Below are the formation energy and band gap of 6 crystals of space group P-6. The values are results of PBE calculations carried out with ABINIT. Band gaps calculated with PBE are usually smaller than measured ones.

```
crystal      formation energy (eV/atom)  band gap (eV)
LaYCl6                          -2.3727            3.8
BaSrH3NO6                       -1.5419            2.9
Sc3CuTeSeS3                     -1.1270            1.0
Ta5NbC6                         -0.1530            0.0
Ta5NbN6                         -1.1884            0.0
Ta5NbP6                         -0.3966            0.0
```

Averaged over the 3 crystals that contain niobium, the band gap is 0.0 eV, compared with 2.6 eV for the remaining crystals. For most crystals in the table, a higher formation energy corresponds to a smaller band gap. One exception is Sc3CuTeSeS3. Its formation energy is higher than that of Ta5NbN6 (-1.1270 eV/atom against -1.1884 eV/atom), but its band gap, 1.0 eV, is larger than that of Ta5NbN6, 0.0 eV.